### Crystals that contain hafnium: formation energies

What follows is a table of formation energies for 12 crystals that contain hafnium, computed with r2SCAN in GPAW. Unlike the other columns, the mean atomic mass follows from the formula alone.

| crystal | structure | formation energy (eV/atom) | mean atomic mass (u) |
|---|---|---|---|
| SrHfO3 | I4/mcm | -3.639 | 63 |
| ZrHf3Ti2N6 | C2/m | -1.886 | 67 |
| HfTi2CN2 | Imm2 | -1.643 | 52 |
| HfTi2CN2 | P-3m1 | -1.642 | 52 |
| Zr3HfSi4S4 | I4mm | -1.362 | 58 |
| ZrHf5C6 | C2/m | -1.125 | 88 |
| Hf2TaC3 | C2/m | -1.034 | 96 |
| HfTa2C3 | P2_1/m | -0.900 | 96 |
| Hf3Ti2Si3 | P6_3/mcm | -0.868 | 89 |
| HfReSi | P-62m | -0.835 | 131 |
| HfNiGe | half-Heusler | -0.810 | 103 |
| Hf2TiMoSi4 | Pmmm | -0.338 | 77 |

Crystals with a higher formation energy mostly have a higher mean atomic mass as well, though not in every case. Hf2TiMoSi4 goes against this: its formation energy is higher than that of Hf2TaC3 (-0.338 eV/atom against -1.034 eV/atom), yet its mean atomic mass is lower, 77 u against 96 u. Splitting the table, the 4 crystals that contain silicon average -0.851 eV/atom in formation energy, and the others -1.585 eV/atom.